# Table of formation energy and minimum direct gap for crystals of space group R-3m that contain oxygen

The table lists the formation energy and minimum direct gap of 8 crystals of space group R-3m that contain oxygen. All values were calculated with PBEsol in Quantum ESPRESSO.

```
crystal	formation energy (eV/atom)	minimum direct gap (eV)
Ba2In2HgO6	-1.45	0.3
AlIn3Cd2O8	-1.75	1.1
Ba2Ga2HgO6	-1.76	0.6
YZnPO	-1.94	1.3
Ba2Al2HgO6	-2.17	0.9
TiSi3O8	-2.89	4.4
ZrHf3O8	-3.58	3.7
YOF	-3.96	5.0
```

YOF has the largest minimum direct gap in the table, 5.0 eV. Ba2In2HgO6 has the smallest minimum direct gap, 0.3 eV. In most cases, the minimum direct gap is smaller where the formation energy is higher. This is a tendency, not a rule. The trend does not hold for AlIn3Cd2O8 and Ba2Ga2HgO6. Formation energy: -1.75 eV/atom for AlIn3Cd2O8, -1.76 eV/atom for Ba2Ga2HgO6. Minimum direct gap: 1.1 eV for AlIn3Cd2O8, 0.6 eV for Ba2Ga2HgO6. So AlIn3Cd2O8 has the higher formation energy, but its minimum direct gap is larger. Of the crystals listed, 3 contain mercury. On average their minimum direct gap is 0.6 eV. The other crystals average 3.1 eV.